For 15 crystals of space group I4mm that contain silicon we compute the elastic constant C44 and volume per atom with PET-OMAD-S, using UPET 0.3.1, and collect the results in the table below.

| crystal | C44 (GPa) | volume per atom (Å³) |
|---|---|---|
| VW3Si7Ge | 165 | 13.37 |
| CaIrSi3 | 46 | 17.10 |
| LaIrSi3 | 63 | 17.67 |
| Pd2Pt2SiGe3 | 55 | 15.28 |
| NbW3Si7Ge | 156 | 13.81 |
| VSiGe | 155 | 13.35 |
| La2Sc2SiSn | 8 | 26.24 |
| WSiGe | 152 | 14.14 |
| ZrIrSi3 | 38 | 15.81 |
| PdPt3SiGe3 | 56 | 15.34 |
| MoSiGe | 142 | 14.03 |
| La2Sc2SiPb | 5 | 26.59 |
| TaW4Si9Ge | 161 | 13.72 |
| ZrW3Si7Ge | 150 | 14.17 |
| PtMoSi | 126 | 14.10 |

As a rule, though not without exception, the crystals with the higher elastic constant C44 show the smaller volume per atom. Compare LaIrSi3 with Pd2Pt2SiGe3. The elastic constant C44 of LaIrSi3 is higher (63 GPa against 55 GPa), while its volume per atom is larger (17.67 Å³ against 15.28 Å³). Likewise, WSiGe reaches a higher elastic constant C44 than MoSiGe (152 GPa versus 142 GPa) and still has a larger volume per atom, with 14.14 Å³ against 14.03 Å³. The mean elastic constant C44 is 25 GPa among the 3 crystals that contain lanthanum and 117 GPa among the others.